**Calculated volume per atom, band gap on the k-point mesh, formation energy and maximum atomic spin moment of crystals that contain mercury**

The table below lists the volume per atom, band gap on the k-point mesh, formation energy and maximum atomic spin moment of 10 crystals that contain mercury, calculated with PBE+U in VASP. Gaps under 0.1 eV are given as zero.

```
crystal	volume per atom (Å³)	gap on the k-point mesh (eV)	formation energy (eV/atom)	max. spin moment of an atom (μB)
AlCoHgO4 (Imma)	11.1	1.59	-1.811	0.0
Na4VHgO5 (Cmcm)	14.4	0.81	-1.765	1.0
CoHgAs2O7 (C2/c)	15.7	1.47	-1.426	2.7
CrGaHg4O7 (P6_3/mmc)	14.8	0.00	-1.083	3.1
Rb4Fe3HgF12 (R-3m)	17.6	0.89	-2.631	3.8
Li2FeHgF7 (Imma)	12.8	2.53	-2.537	4.4
RbMnHg3F9 (P-6c2)	20.6	0.80	-2.129	4.7
MnHg2F4 (Pbam)	17.7	1.58	-2.035	4.7
NaMnHg2F7 (Imma)	15.3	1.07	-2.218	4.7
Eu2Al3Hg6 (R-3c)	24.1	0.00	-0.264	6.8
```

Sorting the table by volume per atom shows the maximum atomic spin moment generally increasing as well, with some exceptions. For CoHgAs2O7 and Li2FeHgF7 the pattern is reversed: CoHgAs2O7 has the larger volume per atom (15.7 Å³ vs 12.8 Å³) but the smaller maximum atomic spin moment (2.7 μB vs 4.4 μB).

A second departure from the trend is found for Rb4Fe3HgF12 and NaMnHg2F7. Although the volume per atom of Rb4Fe3HgF12 is larger (17.6 Å³ compared with 15.3 Å³), its maximum atomic spin moment is smaller, at 3.8 μB against 4.7 μB for NaMnHg2F7. Eu2Al3Hg6 tops the table for maximum atomic spin moment with 6.8 μB, while AlCoHgO4 comes last with 0.0 μB. The mean maximum atomic spin moment is 1.7 μB among the 4 crystals that contain oxygen and 4.8 μB among the rest.